## Density of states near the Fermi level, formation energy, band gap and mean nearest-neighbour distance of crystals that contain phosphorus

Below are density of states near the Fermi level, formation energy, band gap and mean nearest-neighbour distance for 10 crystals that contain phosphorus. These are calculated values, obtained with PBE+D3(BJ) in Quantum ESPRESSO.

| crystal | structure | DOS within 0.2 eV of the Fermi level (states/eV per atom) | formation energy (eV/atom) | band gap (eV) | mean nearest-neighbour distance (Å) |
|---|---|---|---|---|---|
| Hg6BiP | P-6m2 | 0.481 | 0.263 | 0.00 | 3.07 |
| Hg6SbP | P-6m2 | 0.467 | 0.281 | 0.00 | 3.04 |
| SnBi2P2I2 | R3m | 0.581 | -0.101 | 0.00 | 2.93 |
| Hg2PCl | P3m1 | 0.163 | -0.117 | 0.00 | 2.56 |
| Ge2P2Te | P-3m1 | 0.422 | 0.096 | 0.00 | 2.44 |
| HgPBr | Cm | 0.123 | -0.071 | 0.00 | 2.39 |
| AlBP2 | P-3m1 | 0.316 | 0.059 | 0.00 | 2.09 |
| Ga2B2PN3 | P3m1 | 0.225 | -0.129 | 0.00 | 1.89 |
| AlGaP2N4 | Pmm2 | 0.127 | 0.025 | 0.00 | 1.83 |
| InPN2 | P3m1 | 0.215 | 0.291 | 0.00 | 1.81 |

Hg6BiP and InPN2 mark the two ends of the mean nearest-neighbour distance range. The value is 3.07 Å for Hg6BiP and 1.81 Å for InPN2. In most cases, the crystal with the higher density of states near the Fermi level also has the larger mean nearest-neighbour distance.

An exception: AlBP2 has a higher density of states near the Fermi level than Hg2PCl (0.316 states/eV per atom against 0.163 states/eV per atom), yet its mean nearest-neighbour distance of 2.09 Å is smaller than the 2.56 Å of Hg2PCl. The same happens for InPN2 and HgPBr. Of the two, InPN2 has the higher density of states near the Fermi level (0.215 states/eV per atom vs. 0.123 states/eV per atom). Its mean nearest-neighbour distance is still smaller (1.81 Å vs. 2.39 Å).

The calculations say nothing about whether each crystal can be made. Some of them exist only on paper.